## Table of minimum direct gap and ionisation energy, single layers

For 8 single layers I calculated minimum direct gap and ionisation energy with PBE+D3(BJ). The runs were done in VASP, and the results are in the table. Before these calculations, all crystal structures were relaxed with PBE.

<table>
<tr><th>crystal</th><th>minimum direct gap (eV)</th><th>ionisation energy (eV)</th></tr>
<tr><td>InAgI2</td><td>2.2</td><td>5.567</td></tr>
<tr><td>GeSnI4</td><td>2.4</td><td>5.823</td></tr>
<tr><td>BaSn2PbF8</td><td>4.4</td><td>6.018</td></tr>
<tr><td>Bi2Te2O</td><td>0.8</td><td>5.045</td></tr>
<tr><td>CuAgI2</td><td>1.7</td><td>5.128</td></tr>
<tr><td>Bi2S2O</td><td>1.0</td><td>5.173</td></tr>
<tr><td>Bi2Se2O</td><td>1.1</td><td>5.303</td></tr>
<tr><td>Al2SeS</td><td>2.0</td><td>5.971</td></tr>
</table>

In most cases, the crystal with the larger minimum direct gap also has the higher ionisation energy. Compare InAgI2 with Al2SeS: minimum direct gap 2.2 eV against 2.0 eV, so InAgI2 has the larger minimum direct gap. Its ionisation energy, 5.567 eV, is still lower than the 5.971 eV of Al2SeS.

Splitting the table, the 3 crystals that contain oxygen average 1.0 eV in minimum direct gap, against 2.5 eV for all others. The minimum direct gap of BaSn2PbF8 is the largest in the set (4.4 eV), and that of Bi2Te2O is the smallest (0.8 eV).